Listed: mean nearest-neighbour distance and lattice parameter c of 11 crystals of space group R3c that contain oxygen. All values were calculated with MACE-MPA-0+D3(BJ) in MACE 0.3.16.

| crystal | mean nearest-neighbour distance (Å) | c (Å) |
|---|---|---|
| TiZnO3 | 1.90 | 13.788 |
| ScAlO3 | 1.92 | 13.170 |
| LiNbO3 | 1.93 | 14.051 |
| AlInO3 | 1.94 | 13.401 |
| AlBiO3 | 1.98 | 13.394 |
| GaInO3 | 1.99 | 13.907 |
| Ag3AsO3 | 2.00 | 10.438 |
| ZrZnO3 | 2.02 | 14.419 |
| GdGaO3 | 2.03 | 13.010 |
| NaTaO3 | 2.05 | 13.665 |
| BiFeO3 | 2.06 | 14.009 |

ZrZnO3 has the largest lattice parameter c (14.419 Å) and Ag3AsO3 the smallest lattice parameter c (10.438 Å). The mean nearest-neighbour distance is of no clear help in judging the lattice parameter c for these crystals.